### Computed surface energy, band gap, ionisation energy and mean nearest-neighbour distance for films that contain oxygen

Listed below are 12 films that contain oxygen together with their surface energy, band gap, ionisation energy and mean nearest-neighbour distance. These quantities were computed at the PBE+D3(BJ) level, and CP2K was used for all calculations.

```json
[
  {"crystal": "SrCuO2(001)", "crystal structure": "Cmcm", "film": "3.9 Å", "surface energy (J/m²)": 1.073, "band gap (eV)": 0.4, "ionisation energy (eV)": 4.175, "mean nearest-neighbour distance (Å)": 2.00},
  {"crystal": "CeO2(111)", "crystal structure": "fluorite", "film": "6.3 Å", "surface energy (J/m²)": 0.997, "band gap (eV)": 1.8, "ionisation energy (eV)": 6.251, "mean nearest-neighbour distance (Å)": 2.34},
  {"crystal": "TeO2(001)", "crystal structure": "P4_32_12", "film": "9.3 Å", "surface energy (J/m²)": 0.922, "band gap (eV)": 2.1, "ionisation energy (eV)": 5.475, "mean nearest-neighbour distance (Å)": 1.95},
  {"crystal": "SiO2(0001)", "crystal structure": "P3_221", "film": "9.1 Å", "surface energy (J/m²)": 2.408, "band gap (eV)": 3.9, "ionisation energy (eV)": 8.586, "mean nearest-neighbour distance (Å)": 1.60},
  {"crystal": "SnO2(100)", "crystal structure": "rutile", "film": "9.7 Å", "surface energy (J/m²)": 1.405, "band gap (eV)": 1.2, "ionisation energy (eV)": 8.079, "mean nearest-neighbour distance (Å)": 2.07},
  {"crystal": "Ga2SiGeO7(010)", "crystal structure": "Cm", "film": "12.2 Å", "surface energy (J/m²)": 1.548, "band gap (eV)": 2.0, "ionisation energy (eV)": 7.382, "mean nearest-neighbour distance (Å)": 1.74},
  {"crystal": "ZnO(10-10)", "crystal structure": "wurtzite", "film": "11.2 Å", "surface energy (J/m²)": 1.145, "band gap (eV)": 0.9, "ionisation energy (eV)": 5.849, "mean nearest-neighbour distance (Å)": 1.94},
  {"crystal": "GeO2(100)", "crystal structure": "rutile", "film": "11.0 Å", "surface energy (J/m²)": 1.175, "band gap (eV)": 1.6, "ionisation energy (eV)": 8.463, "mean nearest-neighbour distance (Å)": 1.88},
  {"crystal": "Bi2TeO2(101)", "crystal structure": "I4/mmm", "film": "11.3 Å", "surface energy (J/m²)": 0.791, "band gap (eV)": 0.6, "ionisation energy (eV)": 4.092, "mean nearest-neighbour distance (Å)": 2.45},
  {"crystal": "LaBiSe2O(100)", "crystal structure": "P4/nmm", "film": "8.2 Å", "surface energy (J/m²)": 0.683, "band gap (eV)": 0.7, "ionisation energy (eV)": 4.892, "mean nearest-neighbour distance (Å)": 2.54},
  {"crystal": "LiGaO2(110)", "crystal structure": "P4/mmm", "film": "8.5 Å", "surface energy (J/m²)": 0.786, "band gap (eV)": 0.7, "ionisation energy (eV)": 5.744, "mean nearest-neighbour distance (Å)": 1.97},
  {"crystal": "In2Si2O7(110)", "crystal structure": "C2/m", "film": "5.1 Å", "surface energy (J/m²)": 1.091, "band gap (eV)": 1.9, "ionisation energy (eV)": 7.381, "mean nearest-neighbour distance (Å)": 1.73}
]
```

The lowest surface energy is obtained for LaBiSe2O(100), with 0.683 J/m², and the highest for SiO2(0001), with 2.408 J/m². On the whole, crystals with a higher ionisation energy are found to have a higher surface energy. Contrary to this tendency, LiGaO2(110) has a higher ionisation energy than SrCuO2(001) (5.744 eV against 4.175 eV), while its surface energy is lower (0.786 J/m² against 1.073 J/m²). The trend is not followed by GeO2(100) and Ga2SiGeO7(010) either. With 8.463 eV, GeO2(100) has the higher ionisation energy of the two (compared with 7.382 eV for Ga2SiGeO7(010)), but its surface energy of 1.175 J/m² is lower than that of Ga2SiGeO7(010), 1.548 J/m². A mean surface energy of 1.682 J/m² is obtained for the 3 crystals that contain silicon, and one of 0.997 J/m² for the remaining crystals.